### Table of lattice parameter a and density for crystals of space group P1 that contain oxygen

The following table contains the lattice parameter a and density of 18 crystals of space group P1 that contain oxygen. None of the values are measured. They were obtained from calculations with PET-OMat-S in UPET.

| crystal | a (Å) | density (g/cm³) |
|---|---|---|
| SiO2 | 4.9633 | 1.9 |
| MgMo2P2O10 | 5.3617 | 3.8 |
| CrWMo2O12 | 3.8946 | 4.7 |
| HfTiV2O8 | 4.6586 | 5.7 |
| MgCr2P2O10 | 5.2432 | 3.4 |
| TaNb3N4O4 | 5.0424 | 7.3 |
| Ta2SbAsO8 | 5.2322 | 6.9 |
| TaVMoO8 | 5.4922 | 5.0 |
| Al5InWO12 | 5.6542 | 5.5 |
| ZrHf2SnO8 | 5.1318 | 8.0 |
| K2Li8TaNbO10 | 5.8343 | 3.8 |
| SnO2 | 5.8116 | 3.0 |
| Zr3WO8 | 5.2106 | 6.8 |
| TaNbAl2N4O2 | 5.4242 | 4.2 |
| NbVZnCdO7 | 5.3923 | 4.4 |
| TiVP4O14 | 4.8970 | 2.8 |
| ZrHfTi2O8 | 4.9963 | 6.1 |
| Li2CuWMoO8 | 5.1010 | 5.5 |

The values of lattice parameter a span the interval between CrWMo2O12, at 3.8946 Å, and K2Li8TaNbO10, at 5.8343 Å. In this table, the lattice parameter a and the density show no clear relation to each other. Averaged over the 3 crystals that contain titanium, the lattice parameter a is 4.8506 Å. For the remaining crystals the mean is 5.2526 Å.